Using the unnamed code at the PBEsol level, we have calculated the density of states near the Fermi level and change in volume per atom of 6 manganese-doped crystals that contain tungsten, and the table below sets them side by side.

| crystal | crystal structure | defect | DOS within 0.4 eV of the Fermi level (states/eV per atom) | change in volume (%) |
|---|---|---|---|---|
| TiW | Cmmm | Mn-doped, cell of 32 atoms | 1.161 | -1.00 |
| WB2 | P6_3/mmc | Mn-doped, cell of 48 atoms | 0.279 | -0.93 |
| WMo2 | C2/m | Mn-doped, cell of 36 atoms | 0.622 | -0.60 |
| ReW6 | C2/m | Mn-doped, cell of 28 atoms | 0.601 | -0.50 |
| CrWSi4 | C2/m | Mn-doped, cell of 36 atoms | 0.201 | -0.17 |
| WSi2 | I4/mmm | Mn-doped, cell of 27 atoms | 0.241 | 0.46 |

In most cases, a crystal with a higher density of states near the Fermi level has a smaller change in volume per atom, though this should be read as a tendency rather than a strict rule. The tendency does not hold for Mn-doped WMo2 and Mn-doped WB2. With a higher density of states near the Fermi level (0.622 states/eV per atom against 0.279 states/eV per atom), Mn-doped WMo2 still has a larger change in volume per atom (-0.60 % against -0.93 %). The change in volume per atom ranges from -1.00 % for Mn-doped TiW up to 0.46 % for Mn-doped WSi2.